Listed here are 18 films that contain platinum together with their mean nearest-neighbour distance and surface energy, which were computed with PBE using the unnamed code.

| crystal | crystal structure | film | mean nearest-neighbour distance (Å) | surface energy (J/m²) |
|---|---|---|---|---|
| CoNiPt(11-20) | P3m1 | 6.6 Å | 2.43 | 1.97 |
| Cu5Pt(010) | C2/m | 11.8 Å | 2.56 | 1.44 |
| TiPt8(001) | I4/mmm | 7.9 Å | 2.68 | 2.05 |
| Co2Pt3Rh(101) | P4/mmm | 7.9 Å | 2.56 | 2.02 |
| Pt2SiGe(100) | Pmma | 7.5 Å | 2.47 | 0.61 |
| PtSb2(10-10) | P-3m1 | 3.5 Å | 2.62 | 0.58 |
| Al2Pt(100) | I4/mcm | 9.1 Å | 2.57 | 1.36 |
| LaInPt(10-10) | P-62m | 6.7 Å | 2.89 | 1.03 |
| PtAs2(10-11) | P-3m1 | 13.1 Å | 2.51 | 0.47 |
| HfPtBi(110) | I4mm | 9.7 Å | 2.81 | 0.94 |
| PtSi(010) | Pnma | 3.6 Å | 2.45 | 1.08 |
| CuPt(11-20) | R-3m | 9.6 Å | 2.61 | 1.86 |
| Hf2CuPt(110) | P4/mmm | 7.0 Å | 2.79 | 1.64 |
| CsKPtBr3Cl3(11-20) | R3m | 7.5 Å | 2.64 | 0.07 |
| BaSrPt2Sb6(110) | Amm2 | 10.6 Å | 2.85 | 0.25 |
| K2PtC2(11-20) | P-3m1 | 10.4 Å | 2.05 | 0.33 |
| Hf4CdPt(100) | C2/m | 11.5 Å | 2.83 | 2.52 |
| ZrPtSn(110) | half-Heusler | 9.1 Å | 2.70 | 1.70 |

Among the entries, LaInPt(10-10) has the largest mean nearest-neighbour distance at 2.89 Å, while K2PtC2(11-20) has the smallest, at 2.05 Å. Across these entries, the surface energy does not follow the mean nearest-neighbour distance in any recognizable way. BaSrPt2Sb6(110) and Hf4CdPt(100) have nearly the same mean nearest-neighbour distance, 2.85 Å and 2.83 Å, but clearly different values of the surface energy, 0.25 J/m² and 2.52 J/m².